**Results for point defects in crystals that contain oxygen: gap between filled and empty levels and distance to the site's neighbours**

We calculated the gap between filled and empty levels and distance to the site's neighbours of 8 point defects in crystals that contain oxygen with PBEsol, running the unnamed code, and the values are set out in the table below.

```
crystal    crystal structure                      defect  gap between filled and empty levels (eV)  mean distance to neighbours (Å)
HfO2                P4_2/nmc  Cr-doped, cell of 24 atoms                                      1.64                             1.83
Ba3MoO6                 C2/m   P-doped, cell of 30 atoms                                      0.68                             2.56
Si2GeO6                   C2  Sb-doped, cell of 36 atoms                                      0.65                             1.97
SrTiO3                I4/mcm  Te-doped, cell of 40 atoms                                      0.18                             2.10
MgZn4O5               I4/mmm  Cu-doped, cell of 50 atoms                                      0.06                             2.13
LaAlO3                  R-3c  Hf-doped, cell of 40 atoms                                      0.00                             2.61
CaZnC2O6                 R-3  Ga-doped, cell of 40 atoms                                      0.00                             1.82
Al2GaInO6                 Cm  Zn-doped, cell of 30 atoms                                      0.00                             1.92
```

Between the distance to the site's neighbours and the gap between filled and empty levels, no clear relation could be made out for these crystals. The crystals Cr-doped HfO2 and Ga-doped CaZnC2O6 had nearly the same distance to the site's neighbours, 1.83 Å and 1.82 Å, but clearly different values of the gap between filled and empty levels: 1.64 eV and 0.00 eV.